## Table of product of resistivity and mean free path, minimum optical phonon frequency and Drude plasma energy: crystals of space group Cmmm that contain nitrogen

For 7 crystals of space group Cmmm that contain nitrogen, the product of resistivity and mean free path, minimum optical phonon frequency and Drude plasma energy were calculated with PBEsol using the unnamed plane-wave code, and the table gives the results.

\begin{tabular}{lrrr}
\hline
crystal & resistivity × mean free path (×10⁻¹⁶ Ω m²) & min. optical phonon at Γ (cm⁻¹) & Drude plasma energy (eV) \\
\hline
HfTi2N & 17.88 & 151.37 & 3.562 \\
ZrHf2N & 18.27 & 119.78 & 3.673 \\
Hf2TiN & 14.95 & 117.62 & 3.566 \\
Hf2TaN & 16.21 & 117.32 & 3.991 \\
Hf2NbN & 15.37 & 116.94 & 3.814 \\
HfMo2N & 8.50 & 111.16 & 5.221 \\
HfW2N & 9.84 & 90.59 & 4.921 \\
\hline
\end{tabular}

Of all entries, HfTi2N reaches the highest minimum optical phonon frequency (151.37 cm⁻¹) and HfW2N the lowest (90.59 cm⁻¹). As the minimum optical phonon frequency increases, the Drude plasma energy mostly decreases. The tendency fails for ZrHf2N and Hf2TiN. Although ZrHf2N has the higher minimum optical phonon frequency, 119.78 cm⁻¹ against 117.62 cm⁻¹, its Drude plasma energy of 3.673 eV is higher than the 3.566 eV of Hf2TiN.